## Lattice parameter a and formation energy of crystals of space group P-43m that contain phosphorus

Using PBEsol in ABINIT 10.8.3, we calculated the lattice parameter a and formation energy of 6 crystals of space group P-43m that contain phosphorus, and the results are listed below. The mean atomic mass is not a calculated result. It follows directly from the formula.

```
crystal  a (Å)  formation energy (eV/atom)  mean atomic mass (u)
B4PN3     3.88                       −0.67                    15
B4P3N     4.31                       −0.34                    19
GaB3P4    4.77                       −0.22                    28
AlB3P4    4.78                       −0.21                    23
Ga3BP4    5.21                       −0.29                    43
Al3BP4    5.24                       −0.39                    27
```

Of all entries, Al3BP4 has the largest lattice parameter a at 5.24 Å, and B4PN3 has the smallest lattice parameter a at 3.88 Å. On the whole, mean atomic mass and lattice parameter a go together here: where the mean atomic mass is higher, the lattice parameter a is usually larger too. Counterexample: GaB3P4, mean atomic mass 28 u, lattice parameter a 4.77 Å, against AlB3P4, mean atomic mass 23 u, lattice parameter a 4.78 Å. The mean atomic mass is higher for GaB3P4, the lattice parameter a smaller.